Change in volume per atom and distance to the site's neighbours of point defects in crystals that contain carbon from calculation

The table below lists 13 point defects in crystals that contain carbon together with their change in volume per atom and distance to the site's neighbours, all of which were calculated with PBEsol in the unnamed plane-wave code.

```
crystal    crystal structure                      defect  change in volume (%)  mean distance to neighbours (Å)
Si3Ge2C                   Cm  As-doped, cell of 36 atoms                 4.123                           2.4082
Zr3C2                   R-3c                       25% N                -1.654                           2.2886
TaC                rock salt   N-doped, cell of 32 atoms                -0.185                           2.2769
CuCSN                    R3m                      25% Cd                13.169                           2.2672
Ta6NbC7                 Immm                    16.7% Hf                 1.452                           2.2544
Ta3SiC2             P6_3/mmc                     6.25% B                 0.273                           2.2244
TiTaC                   Imma                    6.25% Sc                 0.667                           2.2161
ZrTaC2                  R-3m                       25% W                -1.057                           2.2095
TiC                rock salt  Nb-doped, cell of 54 atoms                 0.478                           2.1724
Ta3Nb2VC3               P3m1  Ti-doped, cell of 36 atoms                -0.391                           2.1343
Ta5NbC3                   Cm                       20% V                -3.317                           2.0651
SiC              zinc blende   W-doped, cell of 54 atoms                 1.117                           1.9968
C                    diamond  Br-doped, cell of 54 atoms                 5.025                           1.9434
```

CuCSN with 25% Cd stands out with a change in volume per atom of 13.169 %, the largest in the table, while the change in volume per atom of Ta5NbC3 with 20% V, at -3.317 %, is the smallest. For this set of crystals, the change in volume per atom and the distance to the site's neighbours vary largely independently of one another. Among the crystals in the table, 7 contain tantalum. Their mean change in volume per atom is -0.365 %, whereas the mean for the others is 3.710 %.